### Films that contain tellurium, with ionisation energy, electron affinity and band gap

Below are 16 films that contain tellurium, each with its ionisation energy, electron affinity and band gap as calculated with LDA in Quantum ESPRESSO. The crystal structures were relaxed beforehand with PBEsol, a different method from the one used here.

```
crystal           crystal structure                     film  ionisation energy (eV)  electron affinity (eV)  band gap (eV)
SnTe(001)                 rock salt                   15.7 Å                     4.3                    4.14          0.191
Sn2PbTe3(001)                     –  10 Å, Sn at the surface                     4.5                    4.25          0.297
Pb2TeS(11-20)                  P3m1                    8.6 Å                     4.7                    4.14          0.566
NaSbTeSe(11-20)                 R3m                   10.6 Å                     4.8                    4.06          0.776
PbTe(110)                 rock salt                   18.2 Å                     4.9                    4.33          0.594
CdPbTe2(11-20)                 R-3m                    8.8 Å                     4.9                    4.49          0.444
Sc2GeTe2Se2(010)               Imm2                    8.6 Å                     5.0                    4.46          0.507
NaGaTe2(101)                 I4/mcm                   15.5 Å                     5.0                    4.46          0.584
IrSbTe(010)                  Pca2_1                   12.8 Å                     5.2                    4.82          0.348
CdHg2Te3(11-20)                P3m1                    9.2 Å                     5.2                    4.45          0.736
InAuTe2(11-20)                 P3m1                    9.1 Å                     5.3                    4.44          0.843
Te11Se(001)                      C2                    5.9 Å                     5.5                    5.10          0.420
ZnCd2Te2S(11-20)               P3m1                    8.6 Å                     5.6                    4.22          1.363
HfTeO(11-20)                   P3m1                    8.8 Å                     5.7                    4.71          1.030
Cd2TeS(11-20)                     –   8 Å, Te at the surface                     5.8                    4.08          1.731
MgTe(11-20)                wurtzite                   20.5 Å                     6.0                    3.63          2.403
```

Crystals with a larger band gap mostly have a higher ionisation energy too. Te11Se(001) and NaSbTeSe(11-20) are one counterexample. The band gap of NaSbTeSe(11-20) (0.776 eV) is larger than that of Te11Se(001) (0.420 eV), but the ionisation energy of NaSbTeSe(11-20) (4.8 eV) is lower than that of Te11Se(001) (5.5 eV).

A further exception is Pb2TeS(11-20) compared with IrSbTe(010). By band gap, Pb2TeS(11-20) comes out ahead with 0.566 eV against 0.348 eV. Its ionisation energy is nonetheless lower, 4.7 eV against 5.2 eV. The ionisation energy ranges from 4.3 eV for SnTe(001) up to 6.0 eV for MgTe(11-20).